### Table of longitudinal speed of sound, elastic constant C13 and density for crystals of space group P-6m2

This table holds the longitudinal speed of sound, elastic constant C13 and density that I calculated for 10 crystals of space group P-6m2. The calculations were done with MACE-MPA-0 in MACE.

| crystal | longitudinal speed of sound (km/s) | C13 (GPa) | density (g/cm³) |
|---|---|---|---|
| InCuSn2 | 3.0 | 41.13 | 7.06 |
| CaCdAsBr | 3.5 | 13.55 | 4.09 |
| CoAg3 | 3.9 | 57.76 | 9.69 |
| CaCdAsCl | 4.0 | 14.31 | 3.77 |
| La2GaNi8Cu | 4.9 | 83.03 | 8.21 |
| Co4GeSn | 5.0 | 97.96 | 9.30 |
| TaAlCo6 | 5.4 | 118.23 | 9.83 |
| TaVBe2Ga2 | 5.9 | 123.35 | 8.46 |
| Zr3MoN4 | 7.2 | 137.04 | 7.50 |
| HfNb5N6 | 8.0 | 243.95 | 9.18 |

The highest elastic constant C13 in the table belongs to HfNb5N6 (243.95 GPa), the lowest to CaCdAsBr (13.55 GPa). The longitudinal speed of sound and the elastic constant C13 tend to rise together: a higher longitudinal speed of sound usually comes with a higher elastic constant C13. This does not hold for CaCdAsBr and InCuSn2. Although CaCdAsBr has the higher longitudinal speed of sound (3.5 km/s against 3.0 km/s), its elastic constant C13 of 13.55 GPa is lower than that of InCuSn2, 41.13 GPa.